The table lists the density of states near the Fermi level and surface energy of 12 films that contain tungsten, calculated with PBEsol in the unnamed code.

```
crystal         crystal structure    film  DOS within 0.2 eV of the Fermi level (states/eV per atom)  surface energy (J/m²)
TiW(001)                   P2_1/m  10.3 Å                                                       1.40                  2.527
W2Si3Ge(010)                 Cmmm   4.0 Å                                                       1.04                  2.367
WMo2(001)                    Fmmm   6.6 Å                                                       0.94                  3.245
VW3(010)                     Cmmm  11.1 Å                                                       0.77                  3.489
NbW8(100)                  I4/mmm  14.3 Å                                                       0.75                  4.379
WSiGe(100)                   I4mm   6.5 Å                                                       0.74                  2.595
TaWMoP3(11-20)               P3m1   9.7 Å                                                       0.67                  2.697
TaW6(010)                    Fmmm  11.2 Å                                                       0.67                  3.475
YWO4(010)                    Cmmm  13.8 Å                                                       0.52                  0.610
NbWO4(100)                   Cmmm  14.0 Å                                                       0.51                  1.477
Nb2WCN2(010)                 Amm2   7.3 Å                                                       0.49                  3.181
W2SiC(11-20)                P-6m2   7.4 Å                                                       0.48                  2.882
```

No clear relation between the density of states near the Fermi level and the surface energy was found in this table.